The table lists the density of states near the Fermi level, elastic constant C12 and mean nearest-neighbour distance of 10 crystals of the CsCl type, calculated with PBEsol in GPAW.

\begin{tabular}{lrrr}
\hline
crystal & DOS within 0.2 eV of the Fermi level (states/eV per atom) & C12 (GPa) & mean nearest-neighbour distance (Å) \\
\hline
TiMo & 1.691 & 159.20 & 2.709 \\
ScCd & 1.062 & 66.90 & 3.013 \\
LaCu & 1.042 & 50.94 & 3.113 \\
LaAu & 0.909 & 66.25 & 3.223 \\
BaHg & 0.681 & 20.39 & 3.558 \\
InSn & 0.511 & 55.38 & 3.229 \\
InPb & 0.485 & 49.18 & 3.301 \\
InNi & 0.452 & 126.11 & 2.682 \\
GaNi & 0.427 & 167.14 & 2.495 \\
AlNi & 0.414 & 149.76 & 2.483 \\
\hline
\end{tabular}

Of the crystals listed, GaNi has the highest elastic constant C12 (167.14 GPa) and BaHg the lowest (20.39 GPa). Crystals with a larger mean nearest-neighbour distance mostly have a lower elastic constant C12. TiMo and InNi run against this tendency. The mean nearest-neighbour distance is 2.709 Å for TiMo and 2.682 Å for InNi, but the elastic constant C12 of TiMo, 159.20 GPa, is higher than that of InNi, 126.11 GPa. A mean elastic constant C12 of 147.67 GPa is found for the 3 crystals that contain nickel, against 66.89 GPa for the remaining ones.